The values below were calculated, not measured. They cover maximum atomic spin moment and density of states near the Fermi level for 7 crystals that contain cobalt and were obtained with optB88-vdW in SIESTA. The crystal structures had been relaxed with r2SCAN beforehand. The mean atomic mass was not calculated but followed from the formula.

```
crystal,structure,max. spin moment of an atom (μB),mean atomic mass (u),DOS within 0.2 eV of the Fermi level (states/eV per atom)
CoPt3,Cu3Au type,1.90,161.0,1.484
TiCoGe,P-62m,0.00,59.8,0.915
Fe2CoSn,F-43m,2.74,72.3,0.725
CoBiO3,R3m,1.24,63.2,0.723
FeCo2Se4,C2/m,2.56,69.9,0.717
MnCo2Se4,C2/m,3.80,69.8,0.559
CrCo2Se4,C2/m,3.00,69.4,0.505
```

- A tendency showed between density of states near the Fermi level and maximum atomic spin moment: as one rose, the other mostly fell.
- The comparison of CoPt3 with TiCoGe ran the other way. With 1.484 states/eV per atom against 0.915 states/eV per atom, CoPt3 had the higher density of states near the Fermi level, yet its maximum atomic spin moment of 1.90 μB was larger than the 0.00 μB of TiCoGe.
- The 3 crystals that contain selenium had a mean maximum atomic spin moment of 3.12 μB, the others one of 1.47 μB.